The density, Young's modulus and elastic constant C12 shown here were calculated for 16 crystals of space group P4/mmm that contain nitrogen with UPET 0.3.1 at the PET-OMat-S level. The calculations say nothing about whether all of these crystals can be prepared. A number of them are purely hypothetical so far.

| crystal | density (g/cm³) | Young's modulus (GPa) | C12 (GPa) |
|---|---|---|---|
| Ta2SiN | 11.94 | 206 | 272 |
| HfRuN2 | 11.80 | 318 | 243 |
| Ta2Nb2CN3 | 11.33 | 265 | 142 |
| TiNb3CN3 | 7.29 | 338 | 137 |
| HfSiN2 | 8.66 | 175 | 135 |
| InCo6BiN2 | 9.81 | 170 | 118 |
| Mn6Ga2CN | 7.56 | 197 | 83 |
| Li5MoP2N | 3.04 | 141 | 59 |
| YInN2 | 6.86 | 241 | 57 |
| Cu2AgN | 6.56 | 85 | 56 |
| Ga3InN4 | 7.35 | 273 | 42 |
| Mg6Zn2CN | 3.07 | 107 | 40 |
| Sr6SbPN2 | 4.29 | 90 | 19 |
| Na2CaIN | 3.22 | 59 | 15 |
| LaAl7N8 | 4.49 | 152 | 6 |
| Na2PbPN | 4.96 | 55 | 4 |

At 338 GPa, the Young's modulus of TiNb3CN3 is the highest in the table. At 55 GPa, that of Na2PbPN is the lowest. Young's modulus and elastic constant C12 mostly change together, with higher Young's moduli going along with higher elastic constants C12. Ga3InN4 and HfSiN2 go against this. Ga3InN4 has the higher Young's modulus (273 GPa against 175 GPa), yet its elastic constant C12, 42 GPa, is lower than that of HfSiN2, 135 GPa.